For 16 crystals of four elements we now have minimum optical phonon frequency, formation energy and transverse speed of sound, calculated at the r2SCAN+D3(BJ) level in the unnamed code. They are all in the table.

```
crystal	structure	min. optical phonon at Γ (cm⁻¹)	formation energy (eV/atom)	transverse speed of sound (km/s)
LuInCu2O4	P-3m1	31	-1.9487	2.3
GaInCu2O4	P-3m1	43	-1.3680	2.7
ScGaIn2O6	R3	142	-2.4047	3.5
YScInN3	P3m1	110	-1.4031	4.3
YSc2GaN4	I4/mmm	-168	-1.5880	4.9
TiCd2SiO6	Fm-3m	-279	-2.3059	4.2
Ba2TiSiO6	Fm-3m	129	-3.1895	4.5
Mg4Hg2Te3Se3	P3m1	17	-0.8833	1.6
YSc2InN4	I4/mmm	138	-1.5665	4.7
SiGeSn2O8	P2/m	134	-2.0650	4.5
YSc2AlN4	I4/mmm	-246	-1.8353	5.6
Al3Ga2InP6	P31m	88	-0.5864	3.8
Mg2HfSiO6	R3	188	-3.1888	4.2
YBiS2O	P4/nmm	30	-2.0110	2.3
YScGaN3	P3m1	95	-1.4285	3.9
YScAlN3	P3m1	149	-1.7658	5.0
```

There is no obvious pattern linking minimum optical phonon frequency to transverse speed of sound among these crystals. The transverse speed of sound of YSc2AlN4 is highest in the table at 5.6 km/s, while that of Mg4Hg2Te3Se3 is lowest at 1.6 km/s. Mean transverse speed of sound: 4.7 km/s for the 6 crystals that contain nitrogen, 3.4 km/s for all others. Phonon frequencies are listed below. Negative values are how imaginary frequencies are written here, and they mean this form of the structure isn't stable.